Below are the lattice parameter c and formation energy of 6 crystals of space group I-4m2 that contain sulfur. All values were calculated with PBEsol+D3(BJ), using SIESTA 5.4.2.

| crystal | c (Å) | formation energy (eV/atom) |
|---|---|---|
| Mg5SeS4 | 28.39 | -1.46 |
| Mg4CdSe3S2 | 28.85 | -1.17 |
| Zn5SeS4 | 26.98 | -0.77 |
| Zn4CdSe3S2 | 28.23 | -0.59 |
| Hg5SeS4 | 29.41 | -0.28 |
| Zn5Te2S3 | 27.89 | -0.48 |

No clear connection between the formation energy and the lattice parameter c can be seen here. For the 3 crystals that contain zinc, the lattice parameter c averages 27.70 Å, compared with 28.88 Å for all others. The largest lattice parameter c belongs to Hg5SeS4 (29.41 Å), the smallest lattice parameter c to Zn5SeS4 (26.98 Å).